# Computed mean nearest-neighbour distance and minimum direct gap for crystals of space group R32

The table below lists the mean nearest-neighbour distance and minimum direct gap of 8 crystals of space group R32, all calculated with PBE in VASP 6.6.1.

| crystal | mean nearest-neighbour distance (Å) | minimum direct gap (eV) |
|---|---|---|
| CO2 | 1.40 | 6.038 |
| Al5BN6 | 1.74 | 3.544 |
| LaY3B4O12 | 1.57 | 4.090 |
| LuInO3 | 2.18 | 2.308 |
| Al7Te10 | 2.63 | 1.397 |
| LaGa2BO6 | 1.76 | 1.446 |
| MgHfAl2O6 | 1.92 | 3.760 |
| LaIn2BO6 | 1.85 | 1.222 |

- On the whole, the mean nearest-neighbour distance is smaller where the minimum direct gap is larger.
- LuInO3 and LaIn2BO6 show that the rule can fail. The minimum direct gap is larger for LuInO3 (2.308 eV) than for LaIn2BO6 (1.222 eV), whereas the mean nearest-neighbour distance is larger for LuInO3 (2.18 Å) than for LaIn2BO6 (1.85 Å).
- The mean nearest-neighbour distance ranges from 1.40 Å for CO2 to 2.63 Å for Al7Te10.

Whether each of these crystals can be made is a question these calculations do not answer, and some of them exist only on paper.